Calculated densities of states near the Fermi level for crystals of space group Amm2

Here we have 18 crystals of space group Amm2, and the table gives their densities of states near the Fermi level as we calculate them with r2SCAN in GPAW 26.7.0. The mean atomic mass in the table doesn't come from the calculations. We get it straight from the formula.

| crystal | mean atomic mass (u) | DOS within 0.2 eV of the Fermi level (states/eV per atom) |
|---|---|---|
| TaNb4N5 | 62 | 0.076 |
| Al4As3N | 43 | 0.076 |
| K2TaBiO6 | 56 | 0.169 |
| Ta2W3C2N3 | 98 | 0.179 |
| TaWSi3Ge | 87 | 0.228 |
| NbW2CN2 | 83 | 0.312 |
| TaNb4CN4 | 62 | 0.313 |
| Pd5IrSi2Ge | 95 | 0.345 |
| VMoSi3Ge | 51 | 0.348 |
| In2Cu3Sn | 90 | 0.349 |
| NbW3Mo2 | 139 | 0.420 |
| Ta2WMo3 | 139 | 0.482 |
| TiNbCu4 | 66 | 0.525 |
| Ti2VSi3 | 38 | 0.551 |
| Ni4CuAuSn2 | 92 | 0.564 |
| TiAl2CoNi2 | 46 | 0.596 |
| RhRu7 | 101 | 0.831 |
| TiCu | 56 | 0.945 |

The 4 crystals that contain titanium have a mean density of states near the Fermi level of 0.654 states/eV per atom, and the others have one of 0.335 states/eV per atom. Knowing the mean atomic mass of a crystal here tells us little about its density of states near the Fermi level.